Unnamed-code calculations with r2SCAN gave the density and volume per atom of the 14 crystals that contain oxygen in the table.

| crystal | structure | density (g/cm³) | volume per atom (Å³) |
|---|---|---|---|
| ZrTiPb2O6 | Pmm2 | 7.794 | 13.8 |
| BaCaO4 | Cmmm | 4.580 | 14.6 |
| BaTi2PbO6 | P4/mmm | 7.144 | 12.5 |
| HfGe3O8 | Immm | 7.129 | 10.2 |
| BaSrTi2O6 | R3m | 5.540 | 12.5 |
| HfSiO4 | P2_1 | 3.724 | 20.1 |
| SiO2 | I4/mmm | 1.909 | 17.4 |
| Rb2Sn2O3 | R-3m | 4.646 | 23.3 |
| Li5In3O4 | P2 | 3.926 | 15.6 |
| GeSn3O8 | P2/m | 6.773 | 11.4 |
| Zr2TiO6 | Immm | 5.788 | 10.4 |
| CaPd4O8 | R-3m | 5.381 | 14.1 |
| TiSn3O8 | C222 | 5.615 | 13.1 |
| Na2Cu2TeO6 | C2/m | 4.882 | 12.3 |

The density is highest for ZrTiPb2O6 (7.794 g/cm³) and lowest for SiO2 (1.909 g/cm³). In this table, a larger volume per atom usually comes with a lower density. The tendency fails for ZrTiPb2O6 compared with Zr2TiO6. Its volume per atom is larger (13.8 Å³ against 10.4 Å³), but its density is higher (7.794 g/cm³ against 5.788 g/cm³). Mean atomic mass: 64.95 u for ZrTiPb2O6, 36.26 u for Zr2TiO6. This difference is why ZrTiPb2O6 is the denser crystal, although its volume per atom is larger. The same deviation occurs for TiSn3O8 and Na2Cu2TeO6. With 13.1 Å³ against 12.3 Å³, TiSn3O8 has the larger volume per atom, yet its density of 5.615 g/cm³ is higher than the 4.882 g/cm³ of Na2Cu2TeO6. Density is mean atomic mass divided by volume per atom. For TiSn3O8 the larger volume is outweighed by heavier atoms, 44.33 u compared with 36.06 u for Na2Cu2TeO6, so TiSn3O8 is denser.